### Table of density and mean nearest-neighbour distance for crystals that contain antimony

The table below lists the density and mean nearest-neighbour distance of 10 crystals that contain antimony, as calculated with PBEsol in Quantum ESPRESSO 7.5. The column with the mean atomic mass requires no calculation, since it is determined by the formula alone.

```json
[
  {"crystal": "Mg3Sb2P4 (P-43m)", "mean atomic mass (u)": 49, "density (g/cm³)": 3.215, "mean nearest-neighbour distance (Å)": 2.6359},
  {"crystal": "Sc2NiPdSb2 (P-4m2)", "mean atomic mass (u)": 83, "density (g/cm³)": 7.065, "mean nearest-neighbour distance (Å)": 2.6453},
  {"crystal": "InSb (P4/nmm)", "mean atomic mass (u)": 118, "density (g/cm³)": 7.141, "mean nearest-neighbour distance (Å)": 3.0053},
  {"crystal": "ScPb2SbO6 (Fm-3m)", "mean atomic mass (u)": 68, "density (g/cm³)": 8.490, "mean nearest-neighbour distance (Å)": 2.1658},
  {"crystal": "Mg6SbAsP2 (C2/m)", "mean atomic mass (u)": 40, "density (g/cm³)": 2.874, "mean nearest-neighbour distance (Å)": 2.6100},
  {"crystal": "InAlSb2 (Pmc2_1)", "mean atomic mass (u)": 96, "density (g/cm³)": 5.062, "mean nearest-neighbour distance (Å)": 2.6975},
  {"crystal": "Ag3SbO4 (P-43n)", "mean atomic mass (u)": 64, "density (g/cm³)": 7.068, "mean nearest-neighbour distance (Å)": 2.0751},
  {"crystal": "Al3GaSb4 (P-43m)", "mean atomic mass (u)": 80, "density (g/cm³)": 4.560, "mean nearest-neighbour distance (Å)": 2.6584},
  {"crystal": "Si3Sb4 (P6_3/m)", "mean atomic mass (u)": 82, "density (g/cm³)": 4.321, "mean nearest-neighbour distance (Å)": 2.6193},
  {"crystal": "GaIn2SbN2 (P3m1)", "mean atomic mass (u)": 75, "density (g/cm³)": 6.781, "mean nearest-neighbour distance (Å)": 2.1672}
]
```

The mean nearest-neighbour distance ranges from 2.0751 Å for Ag3SbO4 to 3.0053 Å for InSb. A tendency can be seen in the table: a larger mean nearest-neighbour distance mostly comes with a higher mean atomic mass. Compare Mg3Sb2P4 with GaIn2SbN2. The mean nearest-neighbour distance is larger for Mg3Sb2P4 (2.6359 Å, against 2.1672 Å), while the mean atomic mass of Mg3Sb2P4 is lower (49 u, against 75 u). The tendency is also not followed by Mg6SbAsP2 and ScPb2SbO6. In this pair it is Mg6SbAsP2 that has the larger mean nearest-neighbour distance, at 2.6100 Å compared with 2.1658 Å for ScPb2SbO6. Its mean atomic mass, however, is lower, amounting to 40 u as against 68 u. Although the mean nearest-neighbour distance is almost equal for Mg6SbAsP2 (2.6100 Å) and Si3Sb4 (2.6193 Å), the mean atomic mass differs markedly, at 40 u against 82 u. Whether all of these crystals can actually be made is not shown by calculations of this kind, and some of them exist only on paper.